### Computed surface energy and density of states near the Fermi level for a set of films that contain niobium

For 12 films that contain niobium, the surface energy and density of states near the Fermi level were calculated with PBEsol using VASP, and the results are gathered in the following table.

```
crystal        crystal structure    film  surface energy (J/m²)  DOS within 0.2 eV of the Fermi level (states/eV per atom)
HfTiNbN3(010)               Imm2   8.7 Å                  1.626                                                       0.43
NbB(001)                    Cmcm   9.5 Å                  3.563                                                       0.30
NbH(001)                  I4/mmm   9.8 Å                  2.729                                                       0.96
TiNbSi4(010)              P2_1/m   3.6 Å                  1.886                                                       0.63
NbPSe(100)                  Immm   5.1 Å                  1.421                                                       0.68
NbCo3(111)            Cu3Au type   6.2 Å                  3.002                                                       1.79
TaNbB2(010)                 Amm2   6.5 Å                  4.314                                                       0.66
NbO2(100)                   C2/m  18.4 Å                  1.413                                                       0.34
Nb4CN2(100)                I-4m2  10.9 Å                  1.836                                                       0.47
NbGeSb(100)               P4/nmm   3.7 Å                  1.597                                                       1.04
NbW(100)                    Cmmm   4.8 Å                  3.533                                                       1.40
NbAlRu2(110)              P4/mmm   6.5 Å                  2.577                                                       0.78
```

No clear relation between the density of states near the Fermi level and the surface energy emerges from these results.